## Calculated density, Fermi velocity, mean nearest-neighbour distance and density of states near the Fermi level of crystals of space group P4mm

Below are the density, Fermi velocity, mean nearest-neighbour distance and density of states near the Fermi level of 12 crystals of space group P4mm. None of these numbers comes from experiment. They were all calculated in VASP at the PBEsol level.

| crystal | density (g/cm³) | mean Fermi velocity (×10⁵ m/s) | mean nearest-neighbour distance (Å) | DOS within 0.2 eV of the Fermi level (states/eV per atom) |
|---|---|---|---|---|
| NiIrSiGe | 11.04 | 4.8 | 2.42 | 0.393 |
| CoNiSb2 | 9.10 | 3.2 | 2.51 | 0.776 |
| TiVMnNi | 7.23 | 2.2 | 2.49 | 1.256 |
| NiIrSi2 | 10.13 | 4.3 | 2.35 | 0.410 |
| Al2NiCu | 5.75 | 6.6 | 2.45 | 0.312 |
| GaTlTeSe | 7.88 | 6.5 | 3.05 | 0.403 |
| IrRuSiGe | 12.20 | 5.0 | 2.54 | 0.469 |
| Pd2SiGe | 8.88 | 7.5 | 2.51 | 0.250 |
| AlGaAu | 9.08 | 9.2 | 2.55 | 0.276 |
| PtRuSiGe | 11.47 | 3.1 | 2.48 | 0.598 |
| Ta2CuRu | 14.47 | 4.0 | 2.64 | 0.486 |
| MnCoPdPt | 12.75 | 3.1 | 2.63 | 0.900 |

In this set, TiVMnNi has the highest density of states near the Fermi level: 1.256 states/eV per atom. Pd2SiGe lies at the other end, with 0.250 states/eV per atom. The density of states near the Fermi level and the Fermi velocity tend to move in opposite directions in this table. A crystal with a higher density of states near the Fermi level will most often have a lower Fermi velocity. A few may break the pattern. Not every pair follows the trend. For CoNiSb2 the density of states near the Fermi level is 0.776 states/eV per atom and the Fermi velocity is 3.2 ×10⁵ m/s. For PtRuSiGe they are 0.598 states/eV per atom and 3.1 ×10⁵ m/s. So CoNiSb2 has the higher density of states near the Fermi level, but its Fermi velocity is higher.